Computed values: Debye temperature and minimum optical phonon frequency of crystals that contain titanium

Below you will find 8 crystals that contain titanium. Their Debye temperature and minimum optical phonon frequency were calculated with PBEsol, and VASP was the program used.

```
crystal   structure  elastic Debye temperature (K)  min. optical phonon at Γ (cm⁻¹)
Ti2GeO6          C2                          261.1                             80.6
TiAlAu     P6_3/mmc                          336.6                             86.2
TiCu4Ag       F-43m                          401.3                             93.0
TiBr2      fluorite                          265.2                            153.8
Ti2AlCu        Pmmm                          445.2                            158.3
Ti2MoCN2     I4/mmm                          822.1                            162.9
TiTaN          P3m1                          498.5                            164.9
HfTi2CN2     I4/mmm                          730.3                            188.4
```

Next, compare Debye temperature and minimum optical phonon frequency. In this table, a higher Debye temperature usually goes along with a higher minimum optical phonon frequency. Looking closely, TiAlAu and TiBr2 do not fit the pattern. The Debye temperature is 336.6 K for TiAlAu and 265.2 K for TiBr2, while the minimum optical phonon frequency is 86.2 cm⁻¹ for TiAlAu and 153.8 cm⁻¹ for TiBr2, so the minimum optical phonon frequency of TiAlAu is lower. Of the crystals listed, 3 contain nitrogen. Their mean Debye temperature is 683.6 K, while the others have a mean of 341.9 K.